# Data set of elastic constant C12, elastic constant C33 and elastic constant C13 for crystals that contain tungsten

This data set lists the elastic constant C12, elastic constant C33 and elastic constant C13 of 10 crystals that contain tungsten, all calculated with rVV10 in the unnamed code.

```
crystal	C12 (GPa)	C33 (GPa)	C13 (GPa)
Ti3WTe8 (P-6m2)	30.72	47.86	15
TaWTe4 (P-3m1)	31.32	50.27	14
ZrWTe2S2 (P-6m2)	70.45	54.12	16
W4Te3Se3S2 (P3m1)	37.86	55.59	14
WSe2 (P6_3/mmc)	37.74	55.97	14
WMo3S8 (P-6m2)	54.62	56.85	13
W4Te5S3 (P3m1)	31.14	57.91	15
TaWSe4 (P-3m1)	46.09	57.94	12
NbWSe4 (P-6m2)	43.42	58.45	13
TaWS4 (P-3m1)	61.52	59.48	10
```

Crystals with a higher elastic constant C33 mostly have a lower elastic constant C13, though not in every case. Not every pair follows the trend. W4Te5S3, whose elastic constant C33 is higher than that of TaWTe4 (57.91 GPa versus 50.27 GPa), has an elastic constant C13 of 15 GPa, which is higher than the 14 GPa found for TaWTe4. For the 5 crystals in the table that contain tellurium, the elastic constant C13 averages 15 GPa, while the remaining crystals average 12 GPa. The elastic constant C13 ranges from 10 GPa for TaWS4 to 16 GPa for ZrWTe2S2. The series TaWS4 10 GPa, TaWSe4 12 GPa, TaWTe4 14 GPa replaces one element by the next heavier member of its group each time. The elastic constant C13 increases at each step.